Calculated effective electron mass and band gap of crystals that contain tin

This table covers 7 crystals that contain tin. The columns give effective electron mass and band gap, calculated with LDA in FLEUR. The crystal structures were relaxed beforehand with PBE+D3(BJ), a different method. The mean atomic mass comes from the formula, not from the calculations.

```json
[
  {"crystal": "Sn3Se5S (R3)", "electron mass (mₑ)": 0.26, "mean atomic mass (u)": 87, "band gap (eV)": 0.327},
  {"crystal": "ZrSnS4 (P-3m1)", "electron mass (mₑ)": 0.46, "mean atomic mass (u)": 56, "band gap (eV)": 0.610},
  {"crystal": "GeSnS4 (P2/m)", "electron mass (mₑ)": 0.44, "mean atomic mass (u)": 53, "band gap (eV)": 0.661},
  {"crystal": "HfSnS4 (P-3m1)", "electron mass (mₑ)": 0.42, "mean atomic mass (u)": 71, "band gap (eV)": 0.719},
  {"crystal": "ZrSn2S6 (P-3m1)", "electron mass (mₑ)": 0.59, "mean atomic mass (u)": 58, "band gap (eV)": 0.737},
  {"crystal": "MgSn2PbO4 (I4mm)", "electron mass (mₑ)": 0.37, "mean atomic mass (u)": 67, "band gap (eV)": 1.649},
  {"crystal": "SnPbI4 (P2/m)", "electron mass (mₑ)": 0.29, "mean atomic mass (u)": 139, "band gap (eV)": 1.728}
]
```

Where the mean atomic mass is higher, the effective electron mass is mostly smaller. Compare ZrSn2S6 and GeSnS4. For ZrSn2S6, the mean atomic mass is 58 u, for GeSnS4 it is 53 u. So the mean atomic mass of ZrSn2S6 is higher. But the effective electron mass of ZrSn2S6, 0.59 mₑ, is larger than that of GeSnS4, 0.44 mₑ. The effective electron mass is largest for ZrSn2S6 (0.59 mₑ) and smallest for Sn3Se5S (0.26 mₑ). LDA usually gives band gaps below the measured values.